The table below lists the band gaps of 6 crystals that contain zinc, calculated with PBE+SOC in GPAW. The structures used here are those obtained from a relaxation with PBEsol. The mean atomic mass listed in the table is not a calculated result. It follows directly from the chemical formula.

| crystal | structure | band gap (eV) | mean atomic mass (u) |
|---|---|---|---|
| MgZn2SeS2 | Imm2 | 2.076 | 49.7 |
| CdZnS2 | P3m1 | 1.415 | 60.5 |
| TiZnCdSe4 | I-4 | 0.784 | 77.4 |
| ZnSiSb2 | P4/mmm | 0.000 | 84.2 |
| ZnSnSe2 | R-3m | 0.000 | 85.5 |
| Zn3Te2Se | P-3m1 | 0.000 | 88.4 |

In most cases, a crystal with a larger band gap has a lower mean atomic mass.